### Crystals of the CdI2 type: volume per atom and band gap

I run optPBE-vdW calculations in VASP for 6 crystals of the CdI2 type, and the table shows the resulting volume per atom and band gap. The mean atomic mass is not a calculated result. It follows from the formula alone.

\begin{tabular}{lrrr}
\hline
crystal & volume per atom (Å³) & band gap (eV) & mean atomic mass (u) \\
\hline
NbS2 & 20.2 & 0.0 & 52 \\
TiSe2 & 22.9 & 0.0 & 69 \\
SnS2 & 24.2 & 1.3 & 61 \\
HfSe2 & 26.3 & 0.6 & 112 \\
SnSe2 & 27.8 & 0.5 & 92 \\
SnTe2 & 32.6 & 0.0 & 125 \\
\hline
\end{tabular}

With one element going down a group (SnS2 1.3 eV, SnSe2 0.5 eV, SnTe2 0.0 eV), the band gap falls step by step. Sorting by band gap does not bring the volume per atom into any clear order in this set.